Set out below are the bulk modulus and mean nearest-neighbour distance of 11 crystals of four elements. Every value was calculated with UPET 0.3.1, using PET-MAD-S 1.6.

```
crystal             bulk modulus (GPa)  mean nearest-neighbour distance (Å)
Cs2LiAlI6 (P4/mmm)               14.09                               3.0340
AlInBiP (R3m)                    51.47                               2.5964
Al2In2SbAs3 (C2)                 58.05                               2.5334
Mg6TeSe3S2 (Pm)                  48.16                               2.5261
Li2AsPSe4 (P1)                   20.64                               2.4089
MgZn2BeS4 (R3m)                  72.38                               2.2602
ZrHfMo2C4 (C2/m)                257.27                               2.1935
TiVWN3 (Amm2)                   305.83                               2.1141
TaNbS2F4 (P4/mmm)               107.74                               2.1061
Ga2InB2N5 (I-4m2)               231.33                               1.7829
Al3InB2N6 (P3m1)                209.22                               1.7473
```

The bulk modulus is highest for TiVWN3, with 305.83 GPa, and lowest for Cs2LiAlI6, with 14.09 GPa. In most cases, the crystal with the higher bulk modulus of a given pair is the one with the smaller mean nearest-neighbour distance. Compare TiVWN3 with Al3InB2N6. With 305.83 GPa against 209.22 GPa, TiVWN3 has a higher bulk modulus, yet its mean nearest-neighbour distance of 2.1141 Å is larger than the 1.7473 Å of Al3InB2N6. Likewise, AlInBiP has a higher bulk modulus than Li2AsPSe4 (51.47 GPa and 20.64 GPa respectively), but the mean nearest-neighbour distance of AlInBiP, at 2.5964 Å, is larger than that of Li2AsPSe4, at 2.4089 Å. If one separates the 3 crystals that contain nitrogen from the others, the mean bulk modulus is 248.79 GPa in the first group and 78.72 GPa in the second.